### Table of ionisation energy, electron affinity and band gap for films with (100) faces that contain oxygen

This table gives calculated ionisation energy, electron affinity and band gap for 13 films with (100) faces that contain oxygen. The method is PBE, and the calculations were done in VASP 6.6.1. The crystal structures were relaxed beforehand with PBEsol.

```
crystal         crystal structure    film  ionisation energy (eV)  electron affinity (eV)  band gap (eV)
HgSO4(100)                 Pmn2_1  16.4 Å                    7.56                    6.02          1.544
LaGaO3(100)                  Pnma   5.5 Å                    5.35                    2.54          2.812
SiGeO4(100)                Pmn2_1   7.0 Å                    6.91                    5.83          1.077
InHO2(100)                 Pmn2_1   4.9 Å                    6.06                    4.50          1.562
TiO2(100)                P4_2/mnm  11.5 Å                    7.61                    5.49          2.114
ZrO2(100)                P4_2/nmc   7.2 Å                    5.85                    2.37          3.478
HfSiO4(100)                Pmn2_1   8.9 Å                    5.68                    2.58          3.092
AlInO3(100)                  C2/m  12.6 Å                    6.65                    4.06          2.592
ZrTiO4(100)                Pmn2_1   3.9 Å                    7.56                    3.35          4.212
Al2O3(100)                   C2/m   5.7 Å                    6.98                    2.73          4.247
HfSnO4(100)                  Cmmm  13.6 Å                    7.46                    5.95          1.510
WO3(100)                   P4/ncc  13.2 Å                    8.60                    7.45          1.150
Li2ScInO4(100)              I-4m2   4.2 Å                    5.31                    2.83          2.472
```

As a rule here, the electron affinity is larger in crystals whose ionisation energy is higher. ZrTiO4(100) and SiGeO4(100) go against this. Although ZrTiO4(100) has the higher ionisation energy of the two (7.56 eV and 6.91 eV), its electron affinity of 3.35 eV is smaller than the 5.83 eV of SiGeO4(100).